### Crystals of space group R3m, calculated Drude plasma energy, lattice parameter c and basal-plane phonon-limited resistivity at 300 K

Calculations with r2SCAN in the unnamed plane-wave code were carried out for 7 crystals of space group R3m. The table lists the resulting Drude plasma energy, lattice parameter c and basal-plane phonon-limited resistivity at 300 K. Whether each of these crystals could be synthesised was outside what the calculations showed. Some had been proposed only on paper.

| crystal | Drude plasma energy (eV) | c (Å) | basal-plane phonon-limited resistivity at 300 K (μΩ cm) |
|---|---|---|---|
| ZrTiC | 3.6 | 15.226 | 24.1 |
| BaNiCu2 | 4.7 | 16.144 | 9.3 |
| TiVCN | 5.1 | 14.602 | 36.5 |
| GaMo2C | 5.1 | 19.911 | 14.5 |
| ZrTiCN | 6.1 | 15.476 | 16.2 |
| ZrNbCN | 6.3 | 15.805 | 28.3 |
| TaNbCN | 7.0 | 15.464 | 23.1 |

The highest basal-plane phonon-limited resistivity at 300 K in the table belonged to TiVCN, at 36.5 μΩ cm, and the lowest to BaNiCu2, at 9.3 μΩ cm. In most cases, the crystals with the larger lattice parameter c showed the lower basal-plane phonon-limited resistivity at 300 K. Against the tendency, ZrNbCN shows a larger lattice parameter c than TaNbCN (15.805 Å vs. 15.464 Å), while its basal-plane phonon-limited resistivity at 300 K is higher (28.3 μΩ cm vs. 23.1 μΩ cm).